The table below lists the elastic constant C12, linear thermal expansion coefficient at 300 K, entropy at 298 K and maximum zone-centre phonon frequency without LO shift of 12 crystals of space group I4_1/amd, calculated with PET-OMAD-S in UPET.

\begin{tabular}{lrrrr}
\hline
crystal & C12 (GPa) & linear thermal expansion at 300 K (×10⁻⁶/K) & entropy at 298 K (J/(K·mol of atoms)) & max. phonon at Γ, no LO shift (cm⁻¹) \\
\hline
Ge2Sn & 25.5 & 4.2 & 38.2 & 244.4 \\
LiAg & 40.1 & 45.2 & 32.1 & 362.3 \\
SiGe2 & 27.2 & 4.4 & 28.4 & 391.5 \\
CaWO4 & 34.3 & 8.6 & 24.0 & 956.0 \\
Ge2C & 74.4 & 5.2 & 22.7 & 595.8 \\
LuVO4 & 61.2 & 0.7 & 22.5 & 853.1 \\
LiInO2 & 107.4 & 3.8 & 21.7 & 555.1 \\
WB & 214.9 & 7.3 & 21.5 & 630.7 \\
HfO2 & 105.6 & 2.7 & 21.1 & 639.0 \\
HfSiO4 & 63.5 & 2.7 & 15.4 & 1000.7 \\
ScPO4 & 39.9 & 5.1 & 14.1 & 1052.7 \\
CrB & 172.0 & 6.0 & 13.5 & 831.4 \\
\hline
\end{tabular}

The maximum zone-centre phonon frequency without LO shift and the entropy at 298 K largely move against each other, and a lower entropy at 298 K is found mostly among the crystals whose maximum zone-centre phonon frequency without LO shift is higher. Compare CaWO4 with WB. The former has the higher maximum zone-centre phonon frequency without LO shift, 956.0 cm⁻¹ against 630.7 cm⁻¹, but its entropy at 298 K is higher, 24.0 J/(K·mol of atoms) against 21.5 J/(K·mol of atoms).